### Crystals that contain beryllium: mean nearest-neighbour distance and Young's modulus

VASP 6.6.1 was used to calculate the mean nearest-neighbour distance and Young's modulus of 6 crystals that contain beryllium with r2SCAN, and the results were entered in the table.

```
crystal             mean nearest-neighbour distance (Å)  Young's modulus (GPa)
BeS2 (Cccm)                                      2.0929                   37.3
BeTe (wurtzite)                                  2.4494                  102.5
BeCdGe2As4 (I-4)                                 2.3748                  104.0
Be2SiSnSb2As2 (P1)                               2.3753                  109.4
BeS (wurtzite)                                   2.1089                  165.5
Be2SiGeAsP3 (P1)                                 2.2105                  167.7
```

No clear relation between the Young's modulus and the mean nearest-neighbour distance appeared in this table. Whether every one of these crystals can be made was not shown by these calculations. Some of them exist only on paper.